The table we put together listed the elastic constant C12 and density of 16 crystals that contain rhenium, all calculated with MACE-MPA-0 in MACE.

| crystal | structure | C12 (GPa) | density (g/cm³) |
|---|---|---|---|
| Pt3Re | I4/mmm | 238.55 | 21.11 |
| ReW3 | P4_2/mmc | 202.75 | 19.12 |
| CoRe6Mo | P-6m2 | 225.51 | 18.12 |
| TaCoRe | P3m1 | 200.54 | 15.87 |
| NbRe2 | CdI2 type | 209.48 | 15.56 |
| ZnRe | CsCl type | 223.75 | 14.79 |
| ReMoB2 | I4_1md | 278.65 | 12.36 |
| Fe3ReN | Pm-3m | 115.29 | 11.52 |
| NiReP | half-Heusler | 266.29 | 11.25 |
| Ba2CrReO6 | Fm-3m | 84.03 | 7.51 |
| Ba2LiReO6 | Fm-3m | 64.89 | 6.70 |
| Re2WMoO12 | P4mm | 194.32 | 6.25 |
| Re2MoO9 | P4/mmm | 39.38 | 6.12 |
| ReWS6 | P4/m | 60.05 | 5.52 |
| Mg4ReN4 | P-43m | 35.12 | 4.93 |
| CsReS4 | I4_1/amd | 6.83 | 3.59 |

On the whole, density and elastic constant C12 moved together here. Where the density was higher, the elastic constant C12 was mostly higher. ReW3 and ReMoB2 were among the cases that broke the trend. With 19.12 g/cm³, ReW3 had a density that was higher than the 12.36 g/cm³ of ReMoB2, and still its elastic constant C12 of 202.75 GPa was lower than the 278.65 GPa of ReMoB2. We saw the same thing again with TaCoRe and NiReP. Of the two, TaCoRe had the higher density (15.87 g/cm³ versus 11.25 g/cm³), and still it had the lower elastic constant C12, 200.54 GPa versus 266.29 GPa. We grouped together the 4 crystals that contain oxygen. Their density averaged 6.64 g/cm³, while the other crystals averaged 12.81 g/cm³.